Calculations with PBE in GPAW provided the band gaps for the 8 crystals of space group Ima2 that contain selenium in the following table. Mean atomic masses were obtained from the formulas, not from the calculations.

```
crystal	mean atomic mass (u)	band gap (eV)
HgSnTeSe	131.5	0.00
GaTlTeSe	120.2	0.47
GaInTeSe	97.8	0.00
ZnCdTeSe	96.1	0.34
RbK3Te4Se	88.0	0.95
Sn2SeS3	68.8	0.83
Zn2SeS	60.4	1.42
Mg2SeS	39.9	2.70
```

Where the band gap is larger, the mean atomic mass is in most cases lower. This does not hold for GaTlTeSe and GaInTeSe. The band gap of GaTlTeSe is larger (0.47 eV against 0.00 eV), while its mean atomic mass is higher (120.2 u against 97.8 u). Averaged over the 5 crystals that contain tellurium, the band gap is 0.35 eV, compared with 1.65 eV for the rest.